The table below lists maximum atomic spin moment and gap between filled and empty levels for 9 manganese-doped crystals that contain oxygen, calculated with r2SCAN+rVV10 in the unnamed plane-wave code.

\begin{tabular}{lrrrr}
\hline
crystal & crystal structure & defect & max. spin moment of an atom (μB) & gap between filled and empty levels (eV) \\
\hline
ZnO & zinc blende & Mn-doped, cell of 54 atoms & 4.14 & 0.2 \\
BiFeO3 & R3c & Mn-doped, cell of 30 atoms & 3.89 & 0.0 \\
AlFeO3 & R32 & Mn-doped, cell of 40 atoms & 3.78 & 0.4 \\
InGaZnO4 & R3m & Mn-doped, cell of 49 atoms & 3.55 & 0.7 \\
In2Si2O7 & C2/m & Mn-doped, cell of 33 atoms & 3.50 & 1.2 \\
ZrO2 & P2\_1/c & Mn-doped, cell of 24 atoms & 2.64 & 2.3 \\
PbTiO3 & P4mm & Mn-doped, cell of 40 atoms & 2.48 & 1.5 \\
Si2N2O & Cmc2\_1 & Mn-doped, cell of 40 atoms & 2.46 & 1.0 \\
ScVO4 & I4\_1/a & Mn-doped, cell of 24 atoms & 1.58 & 1.6 \\
\hline
\end{tabular}

Maximum atomic spin moment and gap between filled and empty levels tend to move in opposite directions: where maximum atomic spin moment is larger, gap between filled and empty levels is usually smaller. Mn-doped ZrO2 and Mn-doped Si2N2O run against this tendency. Mn-doped ZrO2 has the larger maximum atomic spin moment, 2.64 μB against 2.46 μB, yet its gap between filled and empty levels is larger: 2.3 eV against 1.0 eV. The largest maximum atomic spin moment in the table belongs to Mn-doped ZnO at 4.14 μB, the smallest to Mn-doped ScVO4 at 1.58 μB.